Density of states near the Fermi level and maximum atomic spin moment for a set of point defects in crystals that contain cobalt

Table 1 lists the density of states near the Fermi level and maximum atomic spin moment of 9 point defects in crystals that contain cobalt, calculated at the LDA level with Quantum ESPRESSO. All calculations were performed on structures relaxed beforehand with PBEsol.

| crystal | crystal structure | defect | DOS within 0.4 eV of the Fermi level (states/eV per atom) | max. spin moment of an atom (μB) |
|---|---|---|---|---|
| Co5Ru2Si2Ge2 | P3m1 | 20% Al | 0.878 | 1.11 |
| MnCoSn2 | Heusler | 25% Pb | 1.069 | 2.86 |
| AlCo | P-3m1 | 16.7% Sn | 0.892 | 1.88 |
| CoCu4 | C2/m | 12.5% Ni | 0.799 | 1.48 |
| Co2AuSn | P-6m2 | 25% Pd | 1.163 | 1.23 |
| Co4SiGe | Pmc2_1 | 12.5% Fe | 1.081 | 0.97 |
| Co3Rh3Ru2 | P3m1 | 16.7% Zn | 1.357 | 1.81 |
| Ti3Co3SiGe2 | P-62m | 16.7% Ru | 0.772 | 0.01 |
| ZrCo2 | cubic Laves | Co-on-Zr antisite, cell of 24 atoms | 1.406 | 0.81 |

The maximum atomic spin moment ranges from 0.01 μB for Ti3Co3SiGe2 with 16.7% Ru to 2.86 μB for MnCoSn2 with 25% Pb. For these crystals, knowing the density of states near the Fermi level gives little indication of the maximum atomic spin moment. The density of states near the Fermi level hardly distinguishes MnCoSn2 with 25% Pb (1.069 states/eV per atom) from Co4SiGe with 12.5% Fe (1.081 states/eV per atom), but the maximum atomic spin moment does, at 2.86 μB and 0.97 μB.